# Films with (010) faces compared by net spin moment per atom and density of states near the Fermi level

We start from 6 films with (010) faces. For each of them the table gives the net spin moment per atom and density of states near the Fermi level, calculated at the r2SCAN level with VASP. We did not relax the structures again, since they had already been relaxed with PBEsol.

```
crystal          crystal structure   film  net moment per atom (μB)  DOS within 0.2 eV of the Fermi level (states/eV per atom)
Zr2Ti2CrN5(010)               Immm  4.4 Å                     0.267                                                        0.5
NbVO4(010)                    Pmma  7.8 Å                     0.333                                                        0.3
TiNbO4(010)                   Pnc2  7.0 Å                     0.160                                                        0.2
NbMnP(010)                    Pnma  3.6 Å                     0.612                                                        0.7
FeNiB2(010)                 P2_1/m  9.0 Å                     0.334                                                        0.5
VGeSn(010)                    Fdd2  9.0 Å                     0.694                                                        0.7
```

Crystals with a larger net spin moment per atom mostly have a higher density of states near the Fermi level as well, although this is a tendency rather than a strict rule. A counterexample is found in NbVO4(010) and Zr2Ti2CrN5(010): 0.333 μB against 0.267 μB in net spin moment per atom, so NbVO4(010) has the larger net spin moment per atom, but 0.3 states/eV per atom against 0.5 states/eV per atom in density of states near the Fermi level, so its density of states near the Fermi level is lower. NbVO4(010) (0.333 μB) and FeNiB2(010) (0.334 μB) are close in net spin moment per atom, yet they stand well apart in density of states near the Fermi level, at 0.3 states/eV per atom and 0.5 states/eV per atom.